The longitudinal speed of sound, shear modulus and volume per atom of crystals of space group Fm-3m

The table collects calculated longitudinal speed of sound, shear modulus and volume per atom for 15 crystals of space group Fm-3m. The method was r2SCAN, and the unnamed program.

| crystal | longitudinal speed of sound (km/s) | shear modulus (GPa) | volume per atom (Å³) |
|---|---|---|---|
| Ca2SiGeO6 | 9.49 | 151 | 9.73 |
| Ca2MgTeO6 | 7.59 | 92 | 11.80 |
| MgMnF6 | 7.00 | 44 | 13.44 |
| Sr2HfGeO6 | 6.94 | 114 | 12.32 |
| Ba2NbRuO6 | 6.33 | 76 | 13.30 |
| MnFeNi6 | 6.27 | 106 | 11.00 |
| SrNb2PbO6 | 6.18 | 62 | 13.27 |
| Sr2FeBiO6 | 6.15 | 78 | 13.33 |
| Ca2LiReO6 | 6.02 | 63 | 11.23 |
| Ba2InOsO6 | 5.87 | 87 | 13.97 |
| Cs2NaMoF6 | 3.84 | 22 | 17.24 |
| LiAg7 | 3.81 | 33 | 17.01 |
| K2WCl6 | 2.93 | 8 | 26.13 |
| Cs2InSbBr6 | 2.60 | 8 | 39.74 |
| Cs2SnCl6 | 2.43 | 6 | 32.00 |

- The largest volume per atom in the table belongs to Cs2InSbBr6, at 39.74 Å³, and the smallest to Ca2SiGeO6, at 9.73 Å³.
- Crystals with a larger volume per atom mostly have a lower shear modulus.
- Not every pair fits, however. For Ba2InOsO6 and SrNb2PbO6 the volume per atom is 13.97 Å³ and 13.27 Å³, and the shear modulus is 87 GPa and 62 GPa, so the larger volume per atom here goes with the higher shear modulus.
- A similar departure is seen with Sr2HfGeO6 and Ca2LiReO6. The volume per atom of Sr2HfGeO6 is larger than that of Ca2LiReO6, 12.32 Å³ against 11.23 Å³, but its shear modulus, 114 GPa, is higher than that of Ca2LiReO6, which is 63 GPa.
- If we separate the 3 crystals that contain caesium from the rest, we find a mean volume per atom of 29.66 Å³ for them and of 13.88 Å³ for the others.